### Calculated outward shift of the neighbours and maximum gap near the Fermi level of point defects in crystals that contain selenium

The following table gives the outward shift of the neighbours and maximum gap near the Fermi level of 10 point defects in crystals that contain selenium, as calculated in CP2K with optB88-vdW.

```
crystal,crystal structure,defect,mean outward shift of neighbours (Å),max. gap near the Fermi level (eV)
PtSn3Se8,P2/m,"Se vacancy (site 3 of 4), cell of 23 atoms",0.04,0.334
PtSnSe2S2,P3m1,"Sn-on-S antisite (next to 3 Sn), cell of 24 atoms",0.07,0.202
GeSb2Te2Se2,R3m,"Sb vacancy (next to 6 Se), cell of 27 atoms",0.07,0.329
Sb2TeSe2,R3m,"Sb vacancy (next to 6 Se), cell of 34 atoms",0.07,0.451
BaSe3,P-42_1m,"Se vacancy (6-fold site), cell of 31 atoms",-0.73,0.735
Zn2SeS,R3m,"Se vacancy (site 1 of 2), cell of 31 atoms",-0.19,1.390
WMoSe4,P-6m2,"Se vacancy (next to 3 Mo), −1.6% biaxial strain in the (0001) plane, cell of 23 atoms",-0.06,0.383
GeSnSe2,Pmc2_1,"Ge vacancy, cell of 31 atoms",0.04,0.664
Pb4TeSe3,Cmmm,"Se vacancy (site 2 of 2), cell of 31 atoms",-0.05,0.245
GeSn2Te2Se,P3m1,"Sn vacancy (next to 6 Te), cell of 23 atoms",-0.07,0.610
```

The maximum gap near the Fermi level and the outward shift of the neighbours mostly move in opposite directions. A crystal with a larger maximum gap near the Fermi level usually has a smaller outward shift of the neighbours. Comparing the Sb vacancy in Sb2TeSe2 with the Se vacancy in Pb4TeSe3 shows an exception. The maximum gap near the Fermi level of the Sb vacancy in Sb2TeSe2 is larger (0.451 eV against 0.245 eV), while its outward shift of the neighbours is larger (0.07 Å against −0.05 Å).